For 12 arsenic-doped crystals, the maximum gap near the Fermi level and change in volume per atom below were calculated with HSE06 using the unnamed plane-wave code.

```
crystal      crystal structure                      defect  max. gap near the Fermi level (eV)  change in volume (%)
Li2O                      Pnma  As-doped, cell of 48 atoms                                3.75                   9.8
BeO                   P4_2/mnm  As-doped, cell of 32 atoms                                3.35                   7.9
BaTiO3                    Amm2  As-doped, cell of 40 atoms                                1.06                   6.7
ZnAlNO                  Pca2_1  As-doped, cell of 32 atoms                                2.60                   5.2
BaSrCa2Sb2O               I4mm  As-doped, cell of 35 atoms                                1.03                   4.2
BiFeO3                     R3c  As-doped, cell of 40 atoms                                2.09                   3.6
BeSiN2                  Pna2_1  As-doped, cell of 64 atoms                                4.86                   3.2
Bi2SeO2                 I4/mmm  As-doped, cell of 45 atoms                                1.41                   0.6
AlSiP3                    Pnma  As-doped, cell of 40 atoms                                0.82                   0.5
In2O3                     R-3c  As-doped, cell of 30 atoms                                1.53                  -0.1
Ga4CdSb4Se                 R3m  As-doped, cell of 40 atoms                                0.75                  -0.2
LiNbO3                     R3c  As-doped, cell of 40 atoms                                4.41                  -2.6
```

The change in volume per atom and the maximum gap near the Fermi level show no clear relation in this table. The change in volume per atom ranges from -2.6 % for As-doped LiNbO3 to 9.8 % for As-doped Li2O.